# Calculated minimum direct gap, electron affinity and ionisation energy of films with (11-20) faces that contain tellurium

The table below gives the minimum direct gap, electron affinity and ionisation energy of 11 films with (11-20) faces that contain tellurium. All values were obtained from PBEsol calculations carried out in GPAW. The structures were not relaxed in this step but had already been optimised with PBE.

```
crystal              crystal structure                    film  minimum direct gap (eV)  electron affinity (eV)  ionisation energy (eV)
GaAuTe2(11-20)                     R3m                   6.8 Å                     0.35                   4.632                     4.9
Cd3Hg3Te2Se4(11-20)                  –  7 Å, Se at the surface                     0.77                   4.729                     5.5
GeTe(11-20)                        R3m                   8.4 Å                     0.80                   3.970                     4.7
SnPbTeSe(11-20)                    R3m                   8.9 Å                     0.91                   3.720                     4.6
HgCdTe2(11-20)                       –  7 Å, Te at the surface                     1.00                   4.153                     5.2
CdTe(11-20)                   wurtzite                   9.4 Å                     1.52                   3.950                     5.5
SrPbTe2(11-20)                    R-3m                   9.4 Å                     1.75                   3.052                     4.7
Zn3TeSeS(11-20)                   P3m1                   6.1 Å                     1.95                   3.717                     5.7
Zn4TeSe2S(11-20)                  P3m1                   6.1 Å                     2.12                   3.654                     5.8
BeTe(11-20)                   wurtzite                  14.0 Å                     2.24                   3.257                     5.3
Be2Cd2TeS3(11-20)                 P3m1                   3.9 Å                     2.87                   3.065                     5.9
```

Of the crystals considered, Cd3Hg3Te2Se4(11-20) has the largest electron affinity, at 4.729 eV, whereas SrPbTe2(11-20), at 3.052 eV, has the smallest. The electron affinity broadly decreases as the minimum direct gap increases across the table. This tendency is not without exceptions. Zn4TeSe2S(11-20) has a larger minimum direct gap than SrPbTe2(11-20) (2.12 eV against 1.75 eV), yet its electron affinity is larger (3.654 eV against 3.052 eV).